Computed band gaps for crystals that contain sulfur

Calculations with PBE in CP2K have now been completed for 8 crystals that contain sulfur, and the table presents the resulting band gaps. All calculations start from structures that had previously been relaxed with r2SCAN. The mean atomic mass listed in the table is not a result of the calculations but follows directly from the chemical formula.

```json
[
  {"crystal": "Pb2SeS (C2/m)", "band gap (eV)": 0.3, "mean atomic mass (u)": 131},
  {"crystal": "ReMoTe2S2 (Imm2)", "band gap (eV)": 0.0, "mean atomic mass (u)": 100},
  {"crystal": "Zn3Pb3Se4S2 (P4mm)", "band gap (eV)": 0.0, "mean atomic mass (u)": 100},
  {"crystal": "HfSnS4 (P-42_1m)", "band gap (eV)": 0.0, "mean atomic mass (u)": 71},
  {"crystal": "La3AgGeS7 (P6_3)", "band gap (eV)": 1.9, "mean atomic mass (u)": 68},
  {"crystal": "Ba3Zr2S7 (I4/mmm)", "band gap (eV)": 0.5, "mean atomic mass (u)": 68},
  {"crystal": "RuS2 (Pnnm)", "band gap (eV)": 0.8, "mean atomic mass (u)": 55},
  {"crystal": "KCSN (Pbcm)", "band gap (eV)": 4.1, "mean atomic mass (u)": 24}
]
```

A larger band gap is, for the most part, accompanied by a lower mean atomic mass. This does not hold for Pb2SeS and HfSnS4. The band gap is 0.3 eV for Pb2SeS and 0.0 eV for HfSnS4, while the mean atomic mass is 131 u and 71 u, so the mean atomic mass of Pb2SeS is higher.